## Work function, mean nearest-neighbour distance and surface energy for a set of films that contain lead

For 8 films that contain lead, I calculated the work function, mean nearest-neighbour distance and surface energy with PBEsol in Quantum ESPRESSO. The results are in the table below.

```
crystal          crystal structure    film  work function (eV)  mean nearest-neighbour distance (Å)  surface energy (J/m²)
Sn3PbO8(010)                  Cmmm   3.4 Å                6.35                                2.038                   1.35
Pb5Te2S3(11-20)               R-3m   6.5 Å                4.32                                2.842                   0.55
NbCoPb(110)           half-Heusler   8.5 Å                4.28                                2.443                   1.99
Li2AgPb(110)                 F-43m   9.4 Å                4.03                                2.761                   0.71
YAuPb(110)            half-Heusler  11.9 Å                3.97                                2.882                   1.20
MgPb(100)                     Pmma  10.7 Å                3.79                                3.142                   0.45
MgPb2(11-20)                 P-6m2   6.9 Å                3.57                                3.092                   0.45
Ca2Au2Pb(100)               P4/mbm   4.0 Å                3.39                                2.938                   0.90
```

The mean nearest-neighbour distance and the work function tend to move in opposite directions: crystals with a larger mean nearest-neighbour distance mostly show a smaller work function. This does not hold for MgPb(100) and Ca2Au2Pb(100). The mean nearest-neighbour distance of MgPb(100) is larger, at 3.142 Å against 2.938 Å, but its work function is larger, at 3.79 eV against 3.39 eV.